# Crystals that contain silver compared by formation energy and density of states near the Fermi level

The formation energy and density of states near the Fermi level shown here were calculated for 13 crystals that contain silver with GPAW at the r2SCAN level. The mean atomic mass needs no calculation, since it follows from each formula.

```
crystal	mean atomic mass (u)	formation energy (eV/atom)	DOS within 0.2 eV of the Fermi level (states/eV per atom)
LuYAgOs (F-43m)	140	-0.316	0.507
In2Ag2Au3Sb3 (Pm)	140	0.023	0.318
In3Ag (Cmmm)	113	0.039	0.378
MgAg2Au (Heusler)	109	-0.208	0.284
Ag3Pd (P-6m2)	108	-0.034	0.332
YAgSn (P6_3mc)	105	-0.686	0.142
Ag5RhMo2 (Amm2)	104	0.571	0.930
AgMo (Cmmm)	102	0.535	0.657
AgSn2As2 (R-3m)	99	0.022	0.323
Ag2SiSn (Pmn2_1)	91	0.294	0.367
InCu2Ag (Pm)	87	0.020	0.311
Ag2SnPbS4 (C2/m)	84	-0.370	0.195
LiAg (Cmcm)	57	-0.124	0.261
```

Crystals with higher formation energies mostly have higher densities of states near the Fermi level as well. In2Ag2Au3Sb3 and LuYAgOs go against this. In2Ag2Au3Sb3 has the higher formation energy (0.023 eV/atom against -0.316 eV/atom), yet its density of states near the Fermi level, 0.318 states/eV per atom, is lower than that of LuYAgOs, 0.507 states/eV per atom.

Calculations of this kind do not show whether all of these crystals can be made. Some exist only on paper.